Here are 9 films with (100) faces. The work function, surface energy, net spin moment per atom and density of states near the Fermi level in each row come from PBEsol calculations run in VASP 6.6.1.

| crystal | crystal structure | film | work function (eV) | surface energy (J/m²) | net moment per atom (μB) | DOS within 0.2 eV of the Fermi level (states/eV per atom) |
|---|---|---|---|---|---|---|
| HfVO4(100) | Cmmm | 9.8 Å | 6.262 | 1.0 | 0.167 | 0.3 |
| Fe2TeSe(100) | Pmmn | 7.8 Å | 4.505 | 0.6 | 0.576 | 1.1 |
| NbVO4(100) | P-42_1m | 9.4 Å | 5.277 | 1.1 | 0.333 | 0.4 |
| CeAgSb2(100) | P4/nmm | 4.4 Å | 4.124 | 1.0 | 0.218 | 1.9 |
| VGeO4(100) | Cmmm | 12.7 Å | 6.270 | 0.8 | 0.128 | 0.2 |
| Mn2Au5(100) | C2/m | 4.5 Å | 4.720 | 1.5 | 1.282 | 0.5 |
| CoRu3(100) | Imm2 | 8.0 Å | 4.581 | 3.5 | 0.300 | 1.4 |
| ThCo2Sn2(100) | P4/nmm | 4.4 Å | 3.923 | 1.1 | 0.032 | 0.9 |
| Mn2AlB2(100) | Cmmm | 10.1 Å | 4.609 | 3.6 | 0.475 | 0.6 |

Crystals with a larger work function mostly have a lower density of states near the Fermi level. Compare CoRu3(100) and ThCo2Sn2(100). The work function of CoRu3(100) is larger, 4.581 eV against 3.923 eV, but its density of states near the Fermi level is higher: 1.4 states/eV per atom against 0.9 states/eV per atom.